# Log entry, crystals of space group Immm that contain carbon: density, lattice parameter b and lattice parameter a

Below are calculated density, lattice parameter b and lattice parameter a for 15 crystals of space group Immm that contain carbon. The method throughout is PET-MAD-S 1.6, and the code is UPET.

| crystal | density (g/cm³) | b (Å) | a (Å) |
|---|---|---|---|
| Ta4WC5 | 14.7 | 4.439 | 3.14 |
| Hf3CN2 | 13.3 | 4.564 | 3.23 |
| Ta3Nb2C5 | 11.7 | 4.470 | 3.16 |
| ZrHf4C5 | 11.4 | 4.656 | 3.29 |
| Hf2VCN2 | 11.3 | 4.396 | 3.16 |
| Zr3Hf2C2N3 | 9.4 | 4.608 | 3.26 |
| HfTi2CN2 | 8.3 | 4.422 | 3.08 |
| Nb3CN2 | 8.0 | 4.418 | 3.12 |
| Nb2VC3 | 7.1 | 4.405 | 3.11 |
| Zr3CN2 | 7.0 | 4.630 | 3.27 |
| NbV2C3 | 6.5 | 4.310 | 3.03 |
| TiV2C3 | 5.5 | 4.210 | 2.97 |
| Ti3CN2 | 5.2 | 4.274 | 3.02 |
| Sc3RuC4 | 5.1 | 4.492 | 3.31 |
| LiC | 1.3 | 4.855 | 3.61 |

There is a rough trend in the table: a larger lattice parameter b mostly comes with a larger lattice parameter a. Take HfTi2CN2 (lattice parameter b 4.422 Å, lattice parameter a 3.08 Å) and Hf2VCN2 (lattice parameter b 4.396 Å, lattice parameter a 3.16 Å). The first has the larger lattice parameter b, but its lattice parameter a is smaller, which goes against the trend. The lattice parameter b ranges from 4.210 Å for TiV2C3 up to 4.855 Å for LiC. Do not expect a clean trend down the group here: in Ti3CN2 4.274 Å, Zr3CN2 4.630 Å, Hf3CN2 4.564 Å the lattice parameter b neither rises nor falls throughout.